## Minimum direct gaps of crystals of three elements

The table below lists the minimum direct gaps of 10 crystals of three elements, calculated with PBEsol in PySCF. The structures themselves were relaxed with PBE+D3(BJ), not with the method used for the values. The mean atomic mass column needs no calculation of the crystal. The formula fixes it.

| crystal | minimum direct gap (eV) | mean atomic mass (u) |
|---|---|---|
| MoSeS (Pm) | 1.33 | 69.0 |
| Al4PN3 (P-6m2) | 0.25 | 22.6 |
| W3MoS8 (P-6m2) | 1.52 | 75.3 |
| PtSnS4 (P2/m) | 1.01 | 73.7 |
| GaInS2 (R3m) | 0.77 | 62.2 |
| MoSeS (P-3m1) | 1.61 | 69.0 |
| WTeSe (P6_3mc) | 1.40 | 130.1 |
| B4PN3 (P-6m2) | 0.32 | 14.5 |
| W2SeS3 (Cm) | 1.52 | 90.5 |
| Mo2SeS3 (P3m1) | 1.32 | 61.2 |

Among these crystals, Al4PN3 has the smallest minimum direct gap (0.25 eV) and MoSeS (P-3m1) the largest (1.61 eV). There is a clear tendency in the table. Crystals whose minimum direct gap is larger usually have a mean atomic mass that is higher. Not every pair follows this. For MoSeS (P-3m1) and WTeSe the minimum direct gap is 1.61 eV and 1.40 eV, and the mean atomic mass is 69.0 u and 130.1 u, so MoSeS (P-3m1) has the larger minimum direct gap but the lower mean atomic mass. Averaged over the 5 crystals that contain selenium, the minimum direct gap is 1.44 eV. The remaining crystals average 0.77 eV.